### Crystals of space group Cm: calculated maximum zone-centre phonon frequency without LO shift, shear modulus, mean nearest-neighbour distance and formation energy

This section collects the maximum zone-centre phonon frequency without LO shift, shear modulus, mean nearest-neighbour distance and formation energy of 8 crystals of space group Cm. Every value was obtained from SevenNet-0 calculations carried out in SevenNet.

| crystal | max. phonon at Γ, no LO shift (cm⁻¹) | shear modulus (GPa) | mean nearest-neighbour distance (Å) | formation energy (eV/atom) |
|---|---|---|---|---|
| AlGa5Sb5P | 306.67 | 18 | 2.586 | −0.167 |
| Al3Ga2As2P3 | 394.96 | 33 | 2.399 | −0.522 |
| Al4As3P | 383.71 | 37 | 2.428 | −0.533 |
| Ta2Nb4C3 | 617.81 | 65 | 2.194 | −0.567 |
| Al4AsP3 | 398.52 | 34 | 2.390 | −0.611 |
| Zn5Cd3Se3S5 | 284.01 | 20 | 2.429 | −0.699 |
| Mg6Te3SeS2 | 323.03 | 14 | 2.580 | −1.102 |
| Sc2TiSiO7 | 948.22 | 54 | 1.791 | −3.267 |

Among all entries, the highest shear modulus is found for Ta2Nb4C3 and the lowest shear modulus for Mg6Te3SeS2, with values of 65 GPa and 14 GPa respectively. Sorting the crystals by mean nearest-neighbour distance reveals a general tendency for the shear modulus to be lower where the mean nearest-neighbour distance is larger. The trend does not hold for every pair. For AlGa5Sb5P the mean nearest-neighbour distance is 2.586 Å, larger than the 2.580 Å of Mg6Te3SeS2, but the shear modulus of AlGa5Sb5P is 18 GPa, which is higher than the 14 GPa found for Mg6Te3SeS2.